### Work function and density of states near the Fermi level of films that contain tungsten

The table lists work function and density of states near the Fermi level for 9 films that contain tungsten, calculated with PBEsol in GPAW.

| crystal | crystal structure | film | work function (eV) | DOS within 0.2 eV of the Fermi level (states/eV per atom) |
|---|---|---|---|---|
| WSi2(101) | – | 9 Å, Si at the surface | 5.05 | 0.44 |
| ReWMo(110) | – | 9 Å, Re at the surface | 5.04 | 0.95 |
| W3Mo(010) | P2_1/m | 6.7 Å | 4.94 | 0.87 |
| TiAl4W(010) | Amm2 | 3.8 Å | 4.36 | 0.86 |
| NbWMo2(001) | – | 10 Å, Nb at the surface | 3.72 | 0.67 |
| Zr3TaW2C6(11-20) | – | 9 Å, Ta at the surface | 3.70 | 0.50 |
| WGe2(100) | I4/mmm | 5.0 Å | 4.78 | 0.50 |
| WMo(010) | – | 9 Å, Mo at the surface | 4.79 | 0.82 |
| TaWC(11-20) | P3m1 | 7.7 Å | 4.02 | 0.72 |

The density of states near the Fermi level of ReWMo(110), 0.95 states/eV per atom, is the highest in the table. That of WSi2(101), 0.44 states/eV per atom, is the lowest. For these crystals, work function and density of states near the Fermi level are not related in any evident way. Although WSi2(101) and ReWMo(110) are nearly equal in work function, at 5.05 eV and 5.04 eV, their density of states near the Fermi level differs clearly, at 0.44 states/eV per atom and 0.95 states/eV per atom. The mean density of states near the Fermi level is 0.83 states/eV per atom among the 4 crystals that contain molybdenum and 0.60 states/eV per atom among the others.